For 7 crystals of space group Cmcm we compute the Poisson's ratio, bulk modulus, Debye temperature and density with r2SCAN in the unnamed code. The table gives the values.

| crystal | Poisson's ratio | bulk modulus (GPa) | elastic Debye temperature (K) | density (g/cm³) |
|---|---|---|---|---|
| ThIr | 0.4239 | 139.55 | 144 | 15.02 |
| Zr3AlN | 0.2259 | 145.58 | 513 | 5.97 |
| Al2Ru | 0.2634 | 179.94 | 556 | 6.24 |
| ThAl | 0.2672 | 72.27 | 247 | 8.00 |
| WO3 | 0.3098 | 158.81 | 438 | 6.89 |
| ThRh | 0.4129 | 119.29 | 161 | 11.98 |
| MoO3 | 0.2918 | 102.89 | 472 | 4.18 |

Crystals with a higher density mostly have a lower Debye temperature. A case that does not fit is the comparison of Al2Ru (density 6.24 g/cm³, Debye temperature 556 K) with MoO3 (density 4.18 g/cm³, Debye temperature 472 K), where the higher density is accompanied by a higher Debye temperature. The density spans from 4.18 g/cm³ for MoO3 to 15.02 g/cm³ for ThIr. Grouping the 3 crystals that contain thorium gives a mean density of 11.67 g/cm³. Outside this group the mean is 5.82 g/cm³.